### Mean nearest-neighbour distance and density calculated for crystals that contain titanium

A table of 7 crystals that contain titanium is given below, with the mean nearest-neighbour distance and density of each. These quantities were computed with PET-OMAD-S+D3(BJ), and UPET 0.3.1 was used for the calculations.

| crystal | structure | mean nearest-neighbour distance (Å) | density (g/cm³) |
|---|---|---|---|
| SrHfTiPbO6 | Pmmm | 2.12 | 8.1 |
| ZrHf2TiO8 | Pm | 2.01 | 8.0 |
| Ba2ZrTiO6 | Fm-3m | 2.16 | 6.4 |
| SrTiO3 | cubic perovskite | 2.09 | 5.3 |
| TiO2 | P4_2/nmc | 1.88 | 4.7 |
| TiO2 | P4_2/mnm | 1.94 | 4.4 |
| CaTiO3 | R-3 | 1.95 | 3.9 |

For Ba2ZrTiO6, the mean nearest-neighbour distance is largest in the table, at 2.16 Å. For TiO2 (P4_2/nmc), it is smallest, at 1.88 Å. When the crystals are compared in pairs, the one with the higher density usually also has the larger mean nearest-neighbour distance. The trend does not hold everywhere. Compared with CaTiO3, TiO2 (P4_2/nmc) has a higher density (4.7 g/cm³ against 3.9 g/cm³), but its mean nearest-neighbour distance is smaller (1.88 Å against 1.95 Å).